**Calculated effective electron mass and mean nearest-neighbour distance for sheets that contain sulfur**

Below are the effective electron mass and mean nearest-neighbour distance of 12 sheets that contain sulfur, each calculated with PBE+D3(BJ) using GPAW.

| crystal | form | electron mass (mₑ) | mean nearest-neighbour distance (Å) |
|---|---|---|---|
| Sn3Se4S2 | single layer | 0.340 | 2.645 |
| SnSeS | 3 layers | 0.362 | 2.639 |
| In2SeS | single layer | 0.216 | 2.594 |
| SnS2 | 4 layers | 0.359 | 2.580 |
| ZrS2 | single layer | 0.474 | 2.559 |
| HfS2 | 4 layers | 0.443 | 2.543 |
| Ga2In4Se5S | single layer | 0.194 | 2.531 |
| InS | 3 layers | 0.207 | 2.529 |
| Ga6Te3Se2S | single layer | 0.301 | 2.500 |
| NbSeSBr2 | single layer | 0.862 | 2.458 |
| MoSeS | single layer | 0.523 | 2.447 |
| GaInS2 | 2 layers | 0.211 | 2.446 |

I find no clear link between the effective electron mass and the mean nearest-neighbour distance for these crystals. I find the largest effective electron mass for NbSeSBr2 (0.862 mₑ) and the smallest for Ga2In4Se5S (0.194 mₑ).